The table lists formation energy, volume per atom and density for 15 crystals of space group P4/mmm, calculated with r2SCAN in GPAW. Unlike the other columns, the mean atomic mass is fixed by the formula alone.

| crystal | formation energy (eV/atom) | mean atomic mass (u) | volume per atom (Å³) | density (g/cm³) |
|---|---|---|---|---|
| LiCuH2 | -0.0957 | 18.13 | 7.99 | 3.767 |
| Mn2CoNi | -0.2460 | 56.88 | 12.05 | 7.836 |
| Sr2HfTiO6 | -3.5075 | 49.76 | 13.00 | 6.358 |
| Al6CoPtRu4 | -0.7585 | 68.35 | 13.21 | 8.592 |
| ZrTiPb2O6 | -2.5690 | 64.95 | 13.25 | 8.142 |
| Al2RhIr | -1.0865 | 87.27 | 13.43 | 10.791 |
| Al2CuPt | -0.6179 | 78.15 | 13.77 | 9.425 |
| Al2Co | -0.3736 | 37.63 | 14.70 | 4.252 |
| HfTaRu4Si4 | -0.5612 | 87.61 | 15.12 | 9.621 |
| Ta3Al5 | -0.2815 | 84.72 | 16.20 | 8.685 |
| CsCu4Se3 | -0.4643 | 78.00 | 21.26 | 6.092 |
| Mn2TeSe | -0.6417 | 79.11 | 22.39 | 5.869 |
| Sn4Se3S | -0.3992 | 92.98 | 26.39 | 5.851 |
| CdSnTeSe | -0.4021 | 109.42 | 27.42 | 6.627 |
| CsSnIBr2 | -1.3706 | 107.67 | 42.76 | 4.181 |

A larger volume per atom generally goes with a higher mean atomic mass here, though not in every case. An exception: Al2Co has a larger volume per atom than Al6CoPtRu4 (14.70 Å³ against 13.21 Å³), yet its mean atomic mass is lower (37.63 u against 68.35 u). Likewise, CsCu4Se3 has a larger volume per atom than Al2RhIr (21.26 Å³ vs. 13.43 Å³), while its mean atomic mass is lower (78.00 u vs. 87.27 u). The volume per atom ranges from 7.99 Å³ for LiCuH2 to 42.76 Å³ for CsSnIBr2.